## Crystals of space group Pm that contain silicon: density and mean nearest-neighbour distance

This table brings together 7 crystals of space group Pm that contain silicon and reports their density and mean nearest-neighbour distance, which we compute with r2SCAN in VASP. We derive the mean atomic mass from the formula rather than from the calculations.

```
crystal	density (g/cm³)	mean nearest-neighbour distance (Å)	mean atomic mass (u)
Pt3WSi4	12.2	2.451	110.2
TiPt3Si4	10.1	2.446	93.2
Co3PtSi2Ge2	9.1	2.320	71.7
HfNb3Si2Ge2	8.3	2.548	82.3
TaNi3Si3Ge	8.0	2.358	64.2
Ni2Pd2Si3Ge	7.3	2.362	60.9
Si5Sn3C4	4.7	2.004	45.4
```

The mean nearest-neighbour distance and the mean atomic mass mostly rise together in this table. Ni2Pd2Si3Ge and Co3PtSi2Ge2 run against this trend: Ni2Pd2Si3Ge has the larger mean nearest-neighbour distance (2.362 Å against 2.320 Å), yet its mean atomic mass is lower, 60.9 u against 71.7 u. The mean nearest-neighbour distance ranges from 2.004 Å for Si5Sn3C4 to 2.548 Å for HfNb3Si2Ge2.